Computed density of states near the Fermi level and work function for a set of films that contain tungsten

Using rev-vdW-DF2 as implemented in CP2K, we computed the density of states near the Fermi level and work function of 12 films that contain tungsten, and the table shows them side by side. The structures themselves come from an earlier relaxation with PBE.

\begin{tabular}{lrrrr}
\hline
crystal & crystal structure & film & DOS within 0.2 eV of the Fermi level (states/eV per atom) & work function (eV) \\
\hline
PtW(001) & Pmma & 5.0 Å & 0.78 & 5.339 \\
WMoSi2Ge2(110) & C2/m & 12.2 Å & 0.47 & 5.112 \\
WP2(010) & Cmc2\_1 & 22.4 Å & 0.29 & 5.091 \\
WMoSi4(110) & Cmme & 5.9 Å & 0.44 & 5.022 \\
TaWMo(11-20) & P3m1 & 9.1 Å & 0.73 & 4.925 \\
NbW2Mo(010) & Imm2 & 9.1 Å & 0.71 & 4.785 \\
WSiGe(110) & I4mm & 4.6 Å & 0.92 & 4.769 \\
TaW2N3(11-20) & P-6m2 & 8.7 Å & 0.51 & 4.717 \\
TiW2(010) & Cmmm & 13.5 Å & 1.06 & 4.688 \\
WMoN2(100) & Imm2 & 8.6 Å & 0.59 & 4.672 \\
TiWSi4(110) & F222 & 8.2 Å & 0.52 & 4.543 \\
NbWSi4(100) & C2/m & 8.0 Å & 0.61 & 4.436 \\
\hline
\end{tabular}

- Across the table, work functions run from 4.436 eV for NbWSi4(100) to 5.339 eV for PtW(001).
- In this table, work function and density of states near the Fermi level show no clear relation.
- With work functions of 4.688 eV and 4.672 eV, TiW2(010) and WMoN2(100) are almost level in work function, but not in density of states near the Fermi level, where they reach 1.06 states/eV per atom and 0.59 states/eV per atom.